Calculated distance to the site's neighbours and change in volume per atom for point defects in crystals that contain bismuth

For 9 point defects in crystals that contain bismuth, distance to the site's neighbours and change in volume per atom were calculated with PBE+D3(BJ) in GPAW and are given in the table.

| crystal | crystal structure | defect | mean distance to neighbours (Å) | change in volume (%) |
|---|---|---|---|---|
| BiSe | P-3m1 | 16.7% Pb | 3.07 | -1.0 |
| BiBr3 | P-31m | 16.7% Te | 3.01 | -0.7 |
| BiSCl | Pnma | Pb-doped, cell of 24 atoms | 2.86 | -0.7 |
| Bi4Se3 | R-3m | Sn-doped, cell of 28 atoms | 2.98 | -0.5 |
| BiSeI | Pnma | 12.5% As | 2.81 | -0.5 |
| Bi2TeSe | P3m1 | 5.56% Sn | 3.15 | -0.1 |
| BiSb3Te4Se2 | Cm | Pb-doped, cell of 30 atoms | 3.15 | 0.2 |
| MnBi2Te4 | R-3m | I-doped, cell of 28 atoms | 3.00 | 0.2 |
| VBiC2 | P3m1 | 12.5% Zr | 2.21 | 2.8 |

The change in volume per atom and the distance to the site's neighbours did not follow each other in any clear way here. Averaged over the 3 crystals that contain tellurium, the distance to the site's neighbours was 3.10 Å. For the rest it was 2.82 Å.